### Computed values of mean nearest-neighbour distance and density: crystals that contain barium

The table lists mean nearest-neighbour distance and density for 8 crystals that contain barium, calculated with PET-OMat-S in UPET. Mean atomic masses are taken from the formulas, not from the calculations.

\begin{tabular}{lrrrr}
\hline
crystal & structure & mean nearest-neighbour distance (Å) & mean atomic mass (u) & density (g/cm³) \\
\hline
BaF2 & fluorite & 2.7200 & 58.4 & 4.70 \\
BaNi2P2 & I4/mmm & 2.4722 & 63.3 & 5.65 \\
BaLaBiCl8 & C2 & 2.9037 & 69.9 & 4.26 \\
Ba2Ni5Ge4 & C2/m & 2.5223 & 78.1 & 6.67 \\
BaCu2Se2 & I4/mmm & 2.6982 & 84.5 & 6.41 \\
BaAg2Se2 & I4/mmm & 2.9278 & 102.2 & 6.63 \\
BaAu2Se2 & I4/mmm & 2.9417 & 137.8 & 9.11 \\
Ba2SrPt3Sb3 & R32 & 2.9522 & 145.9 & 8.21 \\
\hline
\end{tabular}

A higher density mostly goes with a higher mean atomic mass in this set. An exception is BaF2: its density is higher than that of BaLaBiCl8 (4.70 g/cm³ against 4.26 g/cm³), but its mean atomic mass is lower (58.4 u against 69.9 u). The lower density of BaLaBiCl8, despite its heavier atoms, follows from the space they occupy. The volume per atom is 27.25 Å³, compared with 20.66 Å³ for BaF2.